Calculated distance to the site's neighbours and change in volume per atom for point defects in crystals that contain silicon

For each of 16 point defects in crystals that contain silicon, the distance to the site's neighbours and change in volume per atom were calculated with PBE, using the unnamed plane-wave code, and are entered in the table.

```
crystal    crystal structure                      defect  mean distance to neighbours (Å)  change in volume (%)
AlCo4SiO8              F-43m  Sn-doped, cell of 28 atoms                             2.09                   3.0
K2CdSiSe4                I-4  Bi-doped, cell of 32 atoms                             2.94                   2.1
CaIrSi3                 I4mm  Ga-doped, cell of 25 atoms                             2.66                   1.0
SiGe3Sn2                P3m1  Bi-doped, cell of 36 atoms                             2.82                   0.9
Si4SnC5                  R3m  Ge-doped, cell of 40 atoms                             2.00                   0.7
MoSiC2                P6_3mc                    12.5% Ta                             2.11                   0.7
SiC                     R-3m                    3.85% Ga                             2.04                   0.6
NiPdSi2               Pmn2_1  Zn-doped, cell of 32 atoms                             2.59                   0.2
Y2Al2SiGe               C2/m                      25% As                             2.90                   0.0
Si3Ge                   P3m1                      25% As                             2.46                   0.0
Si7Ge4Sn                  Cm  As-doped, cell of 24 atoms                             2.54                  -0.1
SiGe4Sn3                  Cm  In-doped, cell of 32 atoms                             2.67                  -0.3
Si5Sn3                   R3m                       20% P                             2.50                  -0.6
HfTiSi2               P2_1/m  Mn-doped, cell of 32 atoms                             2.63                  -1.3
HfSi                    Pnma                      25% Nb                             2.71                  -2.6
SiGeSnN4              P2_1/m                       25% B                             1.62                  -4.1
```

The largest change in volume per atom in the table is that of Sn-doped AlCo4SiO8 (3.0 %), the smallest that of SiGeSnN4 with 25% B (-4.1 %). No clear trend links the change in volume per atom to the distance to the site's neighbours here.